Listed are 17 films with (010) faces together with their density of states near the Fermi level and work function. The values were calculated in GPAW 26.7.0 with PBE.

| crystal | crystal structure | film | DOS within 0.2 eV of the Fermi level (states/eV per atom) | work function (eV) |
|---|---|---|---|---|
| ScNbSi2(010) | Pmc2_1 | 15.6 Å | 0.56 | 3.72 |
| ZrHfTi2Si4(010) | – | 10 Å, Zr at the surface | 0.64 | 3.73 |
| Li3Si2B3C13(010) | – | 12 Å, Si at the surface | 0.04 | 3.83 |
| ZnAl4Ga4Pt(010) | – | 12 Å, Al at the surface | 0.39 | 3.93 |
| Zr2AlSi(010) | – | 8 Å, Al at the surface | 0.84 | 3.97 |
| W2Mo(010) | Cmmm | 4.8 Å | 1.94 | 4.09 |
| CoNiSiGe(010) | Pmc2_1 | 17.7 Å | 0.38 | 4.31 |
| Cu3AuSn4(010) | C2/m | 8.5 Å | 0.46 | 4.45 |
| WSiGe(010) | Pmmn | 12.1 Å | 0.65 | 4.48 |
| TiTa(010) | Cmmm | 13.9 Å | 1.78 | 4.52 |
| HfVSi4(010) | Amm2 | 5.3 Å | 0.74 | 4.57 |
| CuAu(010) | C2/m | 13.7 Å | 0.35 | 4.67 |
| PdPtGe2(010) | Pmc2_1 | 18.8 Å | 0.45 | 4.70 |
| NiPdTe4(010) | C2/m | 6.0 Å | 0.68 | 4.70 |
| TiRe(010) | Cmmm | 9.1 Å | 1.23 | 4.77 |
| PtIrSi2(010) | P2_1/m | 7.2 Å | 0.43 | 4.83 |
| FeCo(010) | Amm2 | 6.0 Å | 0.91 | 4.85 |

The largest work function in the table belongs to FeCo(010) (4.85 eV), the smallest to ScNbSi2(010) (3.72 eV). For this set of crystals, knowing the work function gives little indication of the density of states near the Fermi level. For WSiGe(010) and TiTa(010) the work function is nearly identical (4.48 eV and 4.52 eV), while the density of states near the Fermi level differs noticeably (0.65 states/eV per atom and 1.78 states/eV per atom).